For 9 films that contain sodium I calculated the minimum direct gap and surface energy with r2SCAN, using GPAW, and collected the results below.

```
crystal,crystal structure,film,minimum direct gap (eV),surface energy (J/m²)
NaBF4(001),Cmcm,13.8 Å,9.154,0.2
NaCNO(11-20),R3m,3.5 Å,5.711,0.2
NaI(001),rock salt,12.8 Å,4.542,0.1
NaH(001),rock salt,21.5 Å,4.306,0.2
Cs2NaInCl6(110),Fm-3m,7.4 Å,3.883,0.2
Na2S(111),antifluorite,11.3 Å,2.973,0.3
Na3SbS4(001),I-43m,10.7 Å,2.571,0.3
NaNO2(010),Imm2,13.5 Å,2.355,0.4
NaS(11-20),P6_3/mmc,11.2 Å,1.592,0.5
```

Crystals with a higher surface energy mostly have a smaller minimum direct gap, though not in every case. Compare NaBF4(001) and NaI(001): NaBF4(001) has a surface energy of 0.2 J/m² and NaI(001) one of 0.1 J/m², so NaBF4(001) has the higher surface energy. Its minimum direct gap is larger, though: 9.154 eV for NaBF4(001), 4.542 eV for NaI(001). The largest minimum direct gap belongs to NaBF4(001) (9.154 eV), the smallest to NaS(11-20) (1.592 eV).